Calculated density of states near the Fermi level and Fermi velocity of crystals of three elements

The density of states near the Fermi level and Fermi velocity reported here for 12 crystals of three elements are calculated values. I obtained them with revPBE, as implemented in SIESTA, and list them in the table. The structures used here had been relaxed with PBE in advance. Unlike the other columns, the mean atomic mass is not a result of the calculations but is fixed by the formula.

| crystal | structure | DOS within 0.2 eV of the Fermi level (states/eV per atom) | mean Fermi velocity (×10⁵ m/s) | mean atomic mass (u) |
|---|---|---|---|---|
| Fe2TeSe | P-6m2 | 1.207 | 1.2 | 79.6 |
| LiNiO2 | R-3m | 0.612 | 1.6 | 24.4 |
| CoNiPd2 | Cm | 1.230 | 2.5 | 82.6 |
| VMnP2 | P-3m1 | 0.696 | 2.5 | 42.0 |
| VPd2Pb | Heusler | 1.030 | 2.9 | 117.7 |
| FeCoPd2 | Cm | 0.795 | 3.2 | 81.9 |
| AlFeNi2 | P4/mmm | 0.778 | 3.2 | 50.1 |
| AuSbO2 | R-3m | 0.575 | 3.5 | 87.7 |
| ZrTiGe2 | R-3m | 0.264 | 3.8 | 71.1 |
| ZrMoN2 | P-6m2 | 0.420 | 4.5 | 53.8 |
| FePdPt | P3m1 | 0.761 | 4.6 | 119.1 |
| Zn2TeSe | P-6m2 | 0.190 | 4.8 | 84.3 |

The Fermi velocity and the density of states near the Fermi level broadly run against each other in this table. A higher Fermi velocity usually comes with a lower density of states near the Fermi level. An exception is FeCoPd2: its Fermi velocity of 3.2 ×10⁵ m/s is higher than that of LiNiO2 (1.6 ×10⁵ m/s), but its density of states near the Fermi level is higher, 0.795 states/eV per atom compared with 0.612 states/eV per atom. The mean Fermi velocity is 2.4 ×10⁵ m/s among the 3 crystals that contain nickel and 3.4 ×10⁵ m/s among those that do not.